**Calculated lattice parameter c and mean nearest-neighbour distance of crystals of space group Pna2_1 that contain nitrogen**

Below are the lattice parameter c and mean nearest-neighbour distance of 13 crystals of space group Pna2_1 that contain nitrogen. These were computed, not measured. We used PBEsol as run in Quantum ESPRESSO.

```
crystal  c (Å)  mean nearest-neighbour distance (Å)
CdN2      3.82                                1.676
BeSiN2    4.67                                1.746
ZnSiN2    5.03                                1.814
ZnGeN2    5.19                                1.899
MgGeN2    5.18                                1.914
ScAlN2    4.80                                1.931
InAlN2    5.37                                1.956
ScGaN2    5.12                                1.979
GaInN2    5.45                                1.998
Zn2NCl    5.88                                2.029
ZnSnN2    5.47                                2.044
MgSnN2    5.48                                2.072
ScInN2    5.48                                2.105
```

The largest lattice parameter c belonged to Zn2NCl. It came to 5.88 Å. The smallest belonged to CdN2, at 3.82 Å. We saw a tendency in the table. Where the mean nearest-neighbour distance was larger, the lattice parameter c was mostly larger too.

The tendency failed for ScAlN2 and ZnGeN2. ScAlN2 had a larger mean nearest-neighbour distance (1.931 Å against 1.899 Å). But its lattice parameter c of 4.80 Å was smaller than the 5.19 Å of ZnGeN2. The series ZnSiN2 5.03 Å, ZnGeN2 5.19 Å, ZnSnN2 5.47 Å replaced one element by the next in its group. Each step raised the lattice parameter c.